Listed below are 11 crystals of space group P-4m2 with their bulk modulus and minimum direct gap, as obtained from r2SCAN calculations in the unnamed code. The mean atomic mass follows directly from the formula of each crystal and is not a result of the calculations.

| crystal | bulk modulus (GPa) | mean atomic mass (u) | minimum direct gap (eV) |
|---|---|---|---|
| Zn2TeSe | 56.5 | 84.33 | 1.583 |
| Cd2SeO | 72.1 | 79.95 | 0.484 |
| MgCdSe2 | 50.4 | 73.66 | 2.048 |
| AlInAs2 | 66.4 | 72.91 | 1.194 |
| Ga3AlAs4 | 73.4 | 66.98 | 1.288 |
| LiGa3As2Se2 | 52.5 | 65.49 | 1.225 |
| Zn2SeS | 71.5 | 60.45 | 2.166 |
| Zn2SeO | 96.2 | 56.43 | 0.965 |
| InBP2 | 100.7 | 46.89 | 0.701 |
| Al3CuP2S2 | 89.0 | 33.82 | 1.520 |
| B2PN | 231.1 | 16.65 | 0.682 |

MgCdSe2 has the lowest bulk modulus in the table, at 50.4 GPa. The highest bulk modulus, 231.1 GPa, is found for B2PN. Crystals with a higher bulk modulus tend to have a lower mean atomic mass. An exception is Cd2SeO: its bulk modulus is higher than that of LiGa3As2Se2 (72.1 GPa against 52.5 GPa), but its mean atomic mass is higher (79.95 u against 65.49 u). The comparison of Zn2TeSe with MgCdSe2 is also not in line with the tendency: Zn2TeSe has the higher bulk modulus of the two (56.5 GPa for Zn2TeSe, 50.4 GPa for MgCdSe2), and nevertheless its mean atomic mass is higher (84.33 u for Zn2TeSe, 73.66 u for MgCdSe2). Mean bulk modulus: 140.3 GPa for the 3 crystals that contain phosphorus, 67.4 GPa for the rest.